The table lists the electron affinity and minimum direct gap of 8 films with (110) faces, as calculated with LDA in CP2K. The geometries were taken from an earlier relaxation with r2SCAN.

```
crystal       crystal structure    film  electron affinity (eV)  minimum direct gap (eV)
ZnO(110)            zinc blende   8.1 Å                   5.055                    1.214
MgSnAs2(110)              I-42d   4.3 Å                   4.297                    1.297
AlCuS2(110)               I-42d   5.6 Å                   4.659                    1.394
BSbO4(110)             I4_1/amd   8.9 Å                   6.858                    1.447
InAgSe2(110)              I-42d   4.3 Å                   4.230                    1.945
ZrO2(110)              I4_1/amd   4.2 Å                   2.984                    2.660
AlN(110)            zinc blende  18.6 Å                   3.062                    2.811
RbKIBr(110)              P4/mmm   6.9 Å                   2.069                    3.951
```

A larger electron affinity is in general accompanied by a smaller minimum direct gap. One departure is seen for BSbO4(110), whose electron affinity of 6.858 eV is larger than the 4.297 eV of MgSnAs2(110), while its minimum direct gap of 1.447 eV is larger than the 1.297 eV of MgSnAs2(110). The minimum direct gap ranges from 1.214 eV for ZnO(110) to 3.951 eV for RbKIBr(110).